**Calculated minimum optical phonon frequency, mean nearest-neighbour distance and Poisson's ratio of crystals of space group P2**

The minimum optical phonon frequency, mean nearest-neighbour distance and Poisson's ratio of 6 crystals of space group P2 were computed with MACE-MPA-0 in MACE. The table collects the results.

```
crystal    min. optical phonon at Γ (cm⁻¹)  mean nearest-neighbour distance (Å)  Poisson's ratio
Ba2ZnHgO4                            17.34                                 2.16             0.37
Hf2TiTaO8                            73.67                                 2.01             0.38
ZrHf2NbO8                            79.54                                 2.07             0.38
HfTa2ZnO8                            86.35                                 1.96             0.33
HfTa2NiO8                            86.93                                 1.97             0.32
ZrHfSn2O8                           107.81                                 2.06             0.30
```

The minimum optical phonon frequency tends to be lower in crystals whose Poisson's ratio is higher. ZrHf2NbO8 and Ba2ZnHgO4 go against this tendency. The Poisson's ratio of ZrHf2NbO8 is higher (0.38 against 0.37), yet its minimum optical phonon frequency is higher (79.54 cm⁻¹ against 17.34 cm⁻¹).

Some of these crystals exist only on paper. The calculations do not show whether all of them can be made.